**Computed mean nearest-neighbour distance, density of states near the Fermi level and density for crystals that contain titanium**

Calculations with r2SCAN, carried out in the unnamed plane-wave code, provide the mean nearest-neighbour distance, density of states near the Fermi level and density of the 10 crystals that contain titanium listed below. Unlike the other columns, the mean atomic mass derives from the chemical formula alone.

```
crystal                mean nearest-neighbour distance (Å)  DOS within 0.2 eV of the Fermi level (states/eV per atom)  mean atomic mass (u)  density (g/cm³)
TiVCN (P4mm)                                        2.0655                                                       0.55                 31.21             5.58
ZrTi3N2 (Amm2)                                      2.1077                                                       0.46                 43.81             5.50
HfTiN2 (P4/nmm)                                     2.1088                                                       0.38                 63.59             9.87
ZrTi2N2O (I4mm)                                     2.1088                                                       0.49                 38.50             6.05
ZrTi2C3 (Immm)                                      2.1948                                                       0.13                 37.17             5.53
HfTiWC3 (P3m1)                                      2.2018                                                       0.24                 74.37            11.31
Sr2Ti2Bi2OF2 (I4/mmm)                               2.4423                                                       0.40                 82.55             6.75
TiGe (P6_3/mmc)                                     2.5190                                                       0.27                 60.25             4.68
TiNbGe4 (F222)                                      2.6277                                                       0.34                 71.88             7.45
TiAgPt2 (P-6m2)                                     2.7163                                                       0.75                136.47            14.27
```

- The highest density in the table belongs to TiAgPt2 (14.27 g/cm³). The lowest belongs to TiGe (4.68 g/cm³).
- The data indicate that mean atomic mass and density tend to increase together. A higher mean atomic mass is mostly accompanied by a higher density.
- One exception is TiGe, compared with TiVCN. Although the mean atomic mass of TiGe is higher (60.25 u against 31.21 u), its density (4.68 g/cm³) is lower than that of TiVCN (5.58 g/cm³).
- Although the atoms of TiGe are heavier, its density is lower than that of TiVCN. This follows from the larger volume per atom: 21.378 Å³ for TiGe and 9.282 Å³ for TiVCN.

Calculations of this kind do not establish whether all of these crystals can be made, and some of them exist only on paper.